Calculated volumes per atom of crystals of space group P4mm

Using UPET at the PET-OMat-S level, we calculated the volumes per atom of 6 crystals of space group P4mm. The table summarizes the results. The column of mean atomic mass is derived from the formula alone.

| crystal | mean atomic mass (u) | volume per atom (Å³) |
|---|---|---|
| IrRuGePb | 143.3 | 17.00 |
| Cu2PbAsP | 88.0 | 21.20 |
| Fe3NiPt | 84.3 | 12.53 |
| Co3PtSi4 | 60.5 | 12.25 |
| Co3NiPtSi5 | 57.1 | 11.64 |
| WSO6 | 39.0 | 12.33 |

Crystals with a larger volume per atom tend to have a higher mean atomic mass as well. Compared with IrRuGePb, Cu2PbAsP has a larger volume per atom, 21.20 Å³ against 17.00 Å³, and nevertheless a lower mean atomic mass, 88.0 u against 143.3 u. The largest volume per atom belongs to Cu2PbAsP (21.20 Å³), the smallest to Co3NiPtSi5 (11.64 Å³). A mean volume per atom of 12.14 Å³ is found for the 3 crystals that contain platinum, against 16.84 Å³ for all others.